The mean nearest-neighbour distance, surface energy and work function of 9 films that contain vanadium were computed at the PBE level with Quantum ESPRESSO 7.5. The table below gives the results.

| crystal | crystal structure | film | mean nearest-neighbour distance (Å) | surface energy (J/m²) | work function (eV) |
|---|---|---|---|---|---|
| HfVSi4(010) | Amm2 | 3.6 Å | 2.455 | 1.90 | 4.53 |
| TiVSi4(110) | F222 | 8.1 Å | 2.471 | 2.32 | 4.13 |
| VWO4(010) | Cmmm | 3.4 Å | 1.941 | 0.79 | 4.85 |
| Zr3Ti2VC6(010) | C2/m | 4.8 Å | 2.152 | 3.23 | 3.49 |
| NbV(010) | Cmmm | 4.6 Å | 2.576 | 2.07 | 4.42 |
| V3B2(100) | P4/mbm | 11.5 Å | 2.047 | 3.94 | 4.10 |
| VW3Si8(010) | Immm | 11.8 Å | 2.552 | 2.43 | 4.43 |
| Ta2VC3(001) | Immm | 14.0 Å | 2.135 | 3.45 | 3.95 |
| VAl(110) | P4/mmm | 15.1 Å | 2.633 | 1.81 | 4.28 |

Of all entries, VWO4(010) gave the largest work function (4.85 eV) and Zr3Ti2VC6(010) the smallest (3.49 eV). Crystals with a larger work function mostly had a lower surface energy. An exception appeared between V3B2(100) and Zr3Ti2VC6(010). The work function was 4.10 eV for V3B2(100) and 3.49 eV for Zr3Ti2VC6(010), but the surface energy was 3.94 J/m² and 3.23 J/m², so the surface energy of V3B2(100) was higher. With an almost equal work function, at 4.13 eV and 4.10 eV, TiVSi4(110) and V3B2(100) still differed in the surface energy, at 2.32 J/m² and 3.94 J/m².